## Values of effective hole mass, band gap and effective electron mass in crystals of space group Cm

Below are calculated effective hole mass, band gap and effective electron mass for 7 crystals of space group Cm. The values come from PBE+D3(BJ) calculations run in ABINIT. No calculation is involved in the mean atomic mass. It is fixed by the formula.

```
crystal       hole mass (mₑ)  mean atomic mass (u)  band gap (eV)  electron mass (mₑ)
In4Te2SeS                0.1                 103.2           0.33                0.08
In3Se2S                  0.2                  89.1           0.44                0.09
AlGaIn4Se3S3             0.4                  74.1           1.30                0.25
Mg4I3Br5                 0.7                  73.1           3.66                0.28
Ga4Te2SeS                0.2                  80.6           0.54                0.32
Mg4I5Br3                 0.7                  81.0           3.64                0.33
Al4Te2SeS                0.4                  59.3           0.77                0.34
```

The effective electron mass ranges from 0.08 mₑ for In4Te2SeS to 0.34 mₑ for Al4Te2SeS. Across the table, the effective electron mass largely falls as the mean atomic mass rises. Compare Mg4I5Br3 and AlGaIn4Se3S3: mean atomic mass 81.0 u and 74.1 u, effective electron mass 0.33 mₑ and 0.25 mₑ. Despite the higher mean atomic mass, Mg4I5Br3 has the larger effective electron mass. Al4Te2SeS 0.34 mₑ, Ga4Te2SeS 0.32 mₑ, In4Te2SeS 0.08 mₑ: with one element moving down its group, the effective electron mass drops at every step. The mean effective electron mass is 0.14 mₑ for the 3 crystals that contain indium and 0.32 mₑ for all others.

Synthesisability is outside the scope of these calculations, and some entries are hypothetical.